## The formation energy, effective electron mass and lattice parameter a of crystals of space group Pmm2 that contain sulfur

Calculations with PBE in Quantum ESPRESSO 7.5 supplied the formation energy, effective electron mass and lattice parameter a for the 6 crystals of space group Pmm2 that contain sulfur listed here.

| crystal | formation energy (eV/atom) | electron mass (mₑ) | a (Å) |
|---|---|---|---|
| CsYSO | -2.048 | 0.45 | 3.80 |
| CsInSO | -1.053 | 0.29 | 3.66 |
| MgZnSeS | -1.029 | 0.18 | 4.02 |
| Mg2Cd2Te2SeS | -0.793 | 0.14 | 4.43 |
| Pb2SeS | -0.553 | 0.13 | 4.32 |
| Zn2Cd2Te2SeS | -0.528 | 0.07 | 4.28 |

Among these crystals, CsYSO has the largest effective electron mass, at 0.45 mₑ, and Zn2Cd2Te2SeS the smallest, at 0.07 mₑ. Ordering the crystals by formation energy gives precisely the opposite of their order by effective electron mass. Calculations of this kind cannot show whether all of these crystals can actually be made, and some of them exist only on paper.